Calculated Fermi velocity and density of states near the Fermi level of crystals of three elements

The table lists the Fermi velocity and density of states near the Fermi level of 16 crystals of three elements, calculated with LDA in CP2K 2026.2. The calculations start from structures relaxed earlier with PBE. The mean atomic mass comes from the formula, not from the calculations.

| crystal | structure | mean Fermi velocity (×10⁵ m/s) | mean atomic mass (u) | DOS within 0.2 eV of the Fermi level (states/eV per atom) |
|---|---|---|---|---|
| Cr2SbP | P-6m2 | 2.7 | 64.2 | 0.792 |
| CoAgB2 | Amm2 | 2.8 | 47.1 | 0.445 |
| Tl2CO | P3m1 | 4.3 | 109.2 | 0.223 |
| Cr2AsP | P-6m2 | 3.4 | 52.5 | 0.670 |
| CuAgO2 | C2/m | 2.1 | 50.9 | 0.383 |
| MgCuSn | half-Heusler | 10.3 | 68.9 | 0.334 |
| CdSiAs2 | R3m | 3.8 | 72.6 | 0.305 |
| CoAgAs2 | P-3m1 | 3.9 | 79.2 | 0.698 |
| Ca2AgSi | Amm2 | 3.7 | 54.0 | 0.610 |
| TiVCo2 | Pmm2 | 2.4 | 54.2 | 1.259 |
| MoSiGe | I4mm | 4.3 | 65.6 | 0.151 |
| Cr2GeP | P-6m2 | 2.4 | 51.9 | 0.655 |
| La2CdSi | Amm2 | 2.2 | 104.6 | 1.075 |
| Zr2CN | R-3m | 8.1 | 52.1 | 0.257 |
| In2CO | P3m1 | 4.1 | 64.4 | 0.200 |
| AlCu2Mo | P4/mmm | 6.3 | 62.5 | 0.302 |

A higher density of states near the Fermi level mostly goes with a lower Fermi velocity. A counterexample is MgCuSn, whose density of states near the Fermi level of 0.334 states/eV per atom is higher than the 0.200 states/eV per atom of In2CO, while its Fermi velocity, 10.3 ×10⁵ m/s, is higher than the 4.1 ×10⁵ m/s found for In2CO. The Fermi velocity of MgCuSn, 10.3 ×10⁵ m/s, is the highest in the table, and that of CuAgO2, 2.1 ×10⁵ m/s, is the lowest.